**Computed change in volume per atom and distance to the site's neighbours of point defects in crystals that contain barium**

Each row holds one of 10 point defects in crystals that contain barium. The columns give change in volume per atom and distance to the site's neighbours. The values come from calculations with PET-OMat-S in UPET.

| crystal | crystal structure | defect | change in volume (%) | mean distance to neighbours (Å) |
|---|---|---|---|---|
| Ba2In2O5 | Ima2 | Se-doped, cell of 36 atoms | 4.597 | 2.5449 |
| BaIr2P2 | I4/mmm | 25% As | 2.068 | 2.5137 |
| Ba2MgAs2 | Cmc2_1 | Cs-doped, cell of 30 atoms | 0.890 | 3.5352 |
| Ba2SrPt3Sb3 | R32 | Bi-doped, cell of 36 atoms | 0.524 | 2.7729 |
| Ba2ZrHfO6 | P4/mmm | 4.17% F | 0.341 | 2.2541 |
| Ba3Zn2Au2P4 | P-3m1 | Al-doped, cell of 44 atoms | 0.161 | 2.4934 |
| BaTiSe3 | P3m1 | 5.56% As | -0.119 | 3.0678 |
| BaSr2Ti3O9 | P-3m1 | V-doped, cell of 45 atoms | -0.293 | 1.9697 |
| BaTiO3 | R3m | Fe-doped, cell of 35 atoms | -0.517 | 1.9912 |
| BaZnCuAs2 | I-4m2 | Sr-doped, cell of 25 atoms | -1.299 | 3.7103 |

The change in volume per atom ranges from -1.299 % for Sr-doped BaZnCuAs2 to 4.597 % for Se-doped Ba2In2O5. The distance to the site's neighbours does not follow the change in volume per atom in any clear way here.